# Point defects in crystals that contain cobalt: maximum atomic spin moment and change in volume per atom

Below are the maximum atomic spin moment and change in volume per atom of 8 point defects in crystals that contain cobalt, each obtained from an r2SCAN calculation in the unnamed plane-wave code.

| crystal | crystal structure | defect | max. spin moment of an atom (μB) | change in volume (%) |
|---|---|---|---|---|
| MnCo2Sn | Heusler | Pb-doped, cell of 32 atoms | 3.5 | 0.80 |
| Co2B | I4/mcm | 12.5% P | 1.5 | 2.87 |
| Co2NiSi6 | P-3m1 | 25% Mn | 1.9 | 1.89 |
| Co | fcc | 12.5% Hf | 2.0 | 10.56 |
| Fe6Co6NiPt | P4mm | 16.7% Ru | 3.1 | 1.73 |
| Co5Ni4 | I4/mmm | Pd-doped, cell of 27 atoms | 2.0 | 1.69 |
| Co3Si | P6_3/mmc | Al-doped, cell of 24 atoms | 1.4 | 5.38 |
| CoNiB | Ima2 | 12.5% Mn | 3.1 | 1.17 |

A larger maximum atomic spin moment mostly goes with a smaller change in volume per atom in this table. One case against the trend: for Co with 12.5% Hf the maximum atomic spin moment is 2.0 μB and the change in volume per atom is 10.56 %, for Co2B with 12.5% P the maximum atomic spin moment is 1.5 μB and the change in volume per atom is 2.87 %. The larger maximum atomic spin moment here comes with the larger change in volume per atom.